## Calculated distance to the site's neighbours and substitution energy of arsenic-doped crystals

The table below lists the distance to the site's neighbours and substitution energy of 7 arsenic-doped crystals. All values were calculated with rev-vdW-DF2 in VASP.

```
crystal   crystal structure                      defect  mean distance to neighbours (Å)  substitution energy (eV)
W2SeS3                 P3m1  As-doped, cell of 24 atoms                             2.53                       1.6
TiSe2             CdI2 type  As-doped, cell of 27 atoms                             2.56                       1.4
Mo2Te3Se              P-6m2  As-doped, cell of 36 atoms                             2.55                       1.1
Sb4Te5Se                R3m  As-doped, cell of 40 atoms                             2.83                       0.7
NbWTe4                P-6m2  As-doped, cell of 24 atoms                             2.56                       0.6
NbWTe3S                P3m1  As-doped, cell of 24 atoms                             2.60                       0.5
WMoTeSe3               P3m1  As-doped, cell of 24 atoms                             2.57                       0.5
```

Looking down the table, you will see that a lower substitution energy mostly comes with a larger distance to the site's neighbours, although not in every case. Compare As-doped Sb4Te5Se with As-doped WMoTeSe3. The distance to the site's neighbours is 2.83 Å for As-doped Sb4Te5Se and 2.57 Å for As-doped WMoTeSe3, so As-doped Sb4Te5Se has the larger distance to the site's neighbours. Even so, its substitution energy is higher: 0.7 eV against 0.5 eV. Of all entries, As-doped Sb4Te5Se has the largest distance to the site's neighbours (2.83 Å) and As-doped W2SeS3 has the smallest distance to the site's neighbours (2.53 Å). As-doped TiSe2 and As-doped WMoTeSe3 have nearly the same distance to the site's neighbours (2.56 Å and 2.57 Å), but their substitution energies differ clearly: 1.4 eV against 0.5 eV.

For the defect energies, the defects are neutral and the reference for exchanged atoms is the pure elements.